The following table holds effective hole mass and minimum direct gap of 16 crystals that contain gallium, as computed with PBE in SIESTA 5.4.2. The structures come from an earlier relaxation with PBEsol, a different method from the one used here.

| crystal | structure | hole mass (mₑ) | minimum direct gap (eV) |
|---|---|---|---|
| YSc2GaN4 | Imm2 | 0.37 | 0.340 |
| AlGaIn2S6 | P-6m2 | 1.01 | 0.401 |
| GaB2PN2 | I-4m2 | 0.34 | 0.958 |
| NbGaPb2O6 | P4/mmm | 0.47 | 1.102 |
| Ga5InP6 | Cm | 0.20 | 1.544 |
| Sc5GaN6 | P-6m2 | 0.31 | 1.583 |
| GaInS2 | Pmn2_1 | 0.49 | 1.849 |
| AlGaIn2O6 | P-6m2 | 1.79 | 2.178 |
| AlGa2InO6 | Cm | 2.87 | 2.315 |
| LuGa2BiO6 | P-3m1 | 1.32 | 2.340 |
| Ga3AlN4 | Amm2 | 0.45 | 2.391 |
| LaGa2BiO6 | P-3m1 | 2.33 | 2.672 |
| AlGa3O6 | Cm | 3.44 | 2.807 |
| ScAlGa2N4 | P-42m | 1.63 | 3.049 |
| SrZrGa2O6 | R32 | 2.20 | 3.262 |
| ScGaSi2O7 | C2 | 2.22 | 4.170 |

We see a general tendency for a larger minimum direct gap to go with a larger effective hole mass. Not every pair follows the pattern. For ScAlGa2N4 and AlGa2InO6, the minimum direct gaps are 3.049 eV and 2.315 eV, so ScAlGa2N4 has the larger minimum direct gap, yet the effective hole masses are 1.63 mₑ and 2.87 mₑ, and the effective hole mass of ScAlGa2N4 is the smaller one.

Likewise, the comparison of Sc5GaN6 with AlGaIn2S6 runs against the tendency. Sc5GaN6 has the larger minimum direct gap, 1.583 eV compared with 0.401 eV, but its effective hole mass of 0.31 mₑ is smaller than the 1.01 mₑ we compute for AlGaIn2S6. For the effective hole mass, AlGa3O6 leads the table with 3.44 mₑ, and Ga5InP6 comes last with 0.20 mₑ.